The minimum direct gaps of 9 crystals of three elements were calculated with DD-r2SCANH in VASP and are tabulated below. The crystal structures were relaxed beforehand with r2SCAN. Unlike the other quantities, the mean atomic mass is taken from the formula rather than calculated.

```
crystal     structure  minimum direct gap (eV)  mean atomic mass (u)
NaBeSb       P6_3/mmc                     2.35                    51
LiNbO3            R-3                     6.51                    30
ZnBeSe2         I-42d                     3.99                    58
Al2GaN3        P4/nmm                     4.36                    28
ZrPtGe   half-Heusler                     2.43                   120
ZnBeO2          I-42d                     5.78                    27
Ba6GeO8         Fm-3m                     2.87                    68
SrBi2O6         P-31m                     3.62                    67
Ca6GeO8         Fm-3m                     5.52                    29
```

The minimum direct gap ranges from 2.35 eV for NaBeSb to 6.51 eV for LiNbO3. A larger minimum direct gap tends to go with a lower mean atomic mass.

LiNbO3 departs from this: its minimum direct gap is larger than that of Al2GaN3 (6.51 eV against 4.36 eV), yet its mean atomic mass is higher (30 u against 28 u). Ba6GeO8 and NaBeSb also depart from the tendency: Ba6GeO8 has the larger minimum direct gap (2.87 eV against 2.35 eV), yet its mean atomic mass is higher (68 u against 51 u). Averaged over the 5 crystals that contain oxygen, the minimum direct gap is 4.86 eV, compared with 3.28 eV for the rest.